# Ionisation energy and electron affinity for a set of films with (100) faces that contain antimony

This section reports the ionisation energy and electron affinity of 7 films with (100) faces that contain antimony. The values were computed at the LDA level using CP2K. The structures were not relaxed at the level used here. They were relaxed beforehand with r2SCAN.

| crystal | crystal structure | film | ionisation energy (eV) | electron affinity (eV) |
|---|---|---|---|---|
| In5Sb3P2(100) | Imm2 | 6.6 Å | 5.021 | 4.65 |
| La2SbTe3(100) | P4/nmm | 8.8 Å | 4.844 | 4.65 |
| AlGa4Sb5(100) | Imm2 | 6.6 Å | 4.834 | 4.75 |
| In3SbAsP(100) | Imm2 | 8.7 Å | 4.822 | 4.28 |
| In3SbAs2(100) | I-4m2 | 8.8 Å | 4.786 | 4.21 |
| In5Sb2As3(100) | I-4m2 | 6.7 Å | 4.735 | 4.58 |
| Ga3In2SbAs4(100) | I-4m2 | 8.4 Å | 4.570 | 4.09 |

The ionisation energy ranges from 4.570 eV for Ga3In2SbAs4(100) to 5.021 eV for In5Sb3P2(100). Crystals with a higher ionisation energy tend to have a larger electron affinity as well. The tendency does not hold for In5Sb3P2(100) and AlGa4Sb5(100). Of the two, In5Sb3P2(100) has the higher ionisation energy, at 5.021 eV compared with 4.834 eV. Its electron affinity, however, is smaller: 4.65 eV compared with 4.75 eV. The 4 crystals that contain arsenic have a mean ionisation energy of 4.728 eV. For the others, the mean is 4.900 eV.